The maximum zone-centre phonon frequency without LO shift, minimum optical phonon frequency, Young's modulus and formation energy of crystals that contain niobium

For 17 crystals that contain niobium we have calculated the maximum zone-centre phonon frequency without LO shift, minimum optical phonon frequency, Young's modulus and formation energy with SevenNet-0, using SevenNet, and the results are collected in the following table.

```
crystal               max. phonon at Γ, no LO shift (cm⁻¹)  min. optical phonon at Γ (cm⁻¹)  Young's modulus (GPa)  formation energy (eV/atom)
Nb3VC4 (Pm-3m)                                      484.21                               71                    327                      -0.426
Hf3NbO8 (Cmmm)                                      616.75                             -176                    256                      -3.186
Zr2Hf2NbN5 (R3m)                                    547.80                               73                    243                      -1.601
Zr2NbO6 (P-3m1)                                     467.26                              102                    223                      -2.970
NbIr6Mo (P-6m2)                                     151.23                               60                    207                      -0.443
TiNbC (P3m1)                                        558.14                              208                    178                      -0.661
Nb6GaPt (Pm-3)                                      185.39                               98                    130                      -0.292
Ti2Ta2NbIr5 (P4/mmm)                                169.55                               31                    118                      -0.676
TaNbW2 (F-43m)                                      161.77                               87                    117                      -0.208
LiTaNbAgO6 (R3)                                     875.81                               68                    102                      -2.250
Ti2Ta2NbRu5 (P4/mmm)                                234.43                               34                     94                      -0.511
K2TaNbS6 (P4/mmm)                                   336.42                             -177                     87                      -0.942
TaNbMo4 (F-43m)                                     268.52                               52                     77                      -0.112
Y4NbBi2SbS14 (C2/m)                                 375.64                              -71                     55                      -1.064
MgHf2Nb (Pmm2)                                      252.86                               32                     50                       0.198
LaNbSe4 (C2/c)                                      261.59                               42                     37                      -1.185
Ta3Nb (P4/mmm)                                      120.08                               62                     31                      -0.008
```

A higher formation energy mostly goes together with a lower maximum zone-centre phonon frequency without LO shift in this table, although some crystals depart from this. One departure from the rule is found in Nb3VC4, whose formation energy of -0.426 eV/atom is higher than the -1.185 eV/atom of LaNbSe4, while its maximum zone-centre phonon frequency without LO shift of 484.21 cm⁻¹ is higher than the 261.59 cm⁻¹ of LaNbSe4. If we separate the 3 crystals that contain oxygen from the rest, the mean formation energy is -2.802 eV/atom in the first group and -0.567 eV/atom in the second. The highest formation energy in the table belongs to MgHf2Nb (0.198 eV/atom), the lowest to Hf3NbO8 (-3.186 eV/atom).

In the table, a negative frequency denotes an imaginary one. Its presence tells us that the structure is not stable in the form considered here.